Calculations with PBEsol in the unnamed code gave maximum gap near the Fermi level and maximum atomic spin moment for 7 point defects in crystals that contain oxygen, as tabulated below.

| crystal | crystal structure | defect | max. gap near the Fermi level (eV) | max. spin moment of an atom (μB) |
|---|---|---|---|---|
| BaO2 | I4/mmm | far pair of B dopants, cell of 24 atoms | 1.9 | 0.07 |
| SnO2 | P4_2/mnm | Mn-doped, cell of 24 atoms | 1.2 | 2.56 |
| Al4SnO8 | C2/m | 8.33% Pb | 1.8 | 0.13 |
| WO3 | P6/mmm | 11.1% Pt | 0.4 | 0.47 |
| MgO2 | Pa-3 | Lu-doped, cell of 48 atoms | 2.8 | 0.07 |
| CaO | rock salt | 3.7% Ge | 1.5 | 0.79 |
| TiO2 | Imma | Er-doped, +3% biaxial strain in the (100) plane, cell of 30 atoms | 1.7 | 3.09 |

Lu-doped MgO2 has the largest maximum gap near the Fermi level, 2.8 eV, and WO3 with 11.1% Pt the smallest, 0.4 eV. The table shows a tendency for maximum gap near the Fermi level to be smaller where maximum atomic spin moment is larger. Compare Er-doped TiO2 and WO3 with 11.1% Pt: Er-doped TiO2 has the larger maximum atomic spin moment (3.09 μB, 0.47 μB), yet its maximum gap near the Fermi level of 1.7 eV is larger than that of WO3 with 11.1% Pt, 0.4 eV.